Using PBE as implemented in VASP 6.6.1, we computed the volume per atom and density of 12 crystals of space group P6/mmm. The table below summarizes these values.

```
crystal	volume per atom (Å³)	density (g/cm³)
Al4P	26.21	1.76
YSc2	27.13	3.65
BeCd2S3	23.86	3.83
RbGe5	25.70	4.83
BiSb2O2	31.64	5.09
Zn2F	15.70	5.28
Nb2SiB2	14.54	5.38
SrCo2	20.48	5.55
HoAuCl4	21.88	6.37
Al3Ag4	18.31	6.64
WC	12.52	12.99
W2Pb	19.44	16.37
```

The values of the volume per atom span from 12.52 Å³, found for WC, to 31.64 Å³, found for BiSb2O2. There is a broad tendency for the density to be lower in crystals whose volume per atom is larger.

Compare HoAuCl4 with Zn2F. The volume per atom is larger for HoAuCl4 (21.88 Å³ against 15.70 Å³), but the density of HoAuCl4 is higher (6.37 g/cm³ against 5.28 g/cm³). Although HoAuCl4 has the larger volume per atom, it is the denser of the two, because its atoms are heavier on average, at 83.95 u against 49.92 u for Zn2F.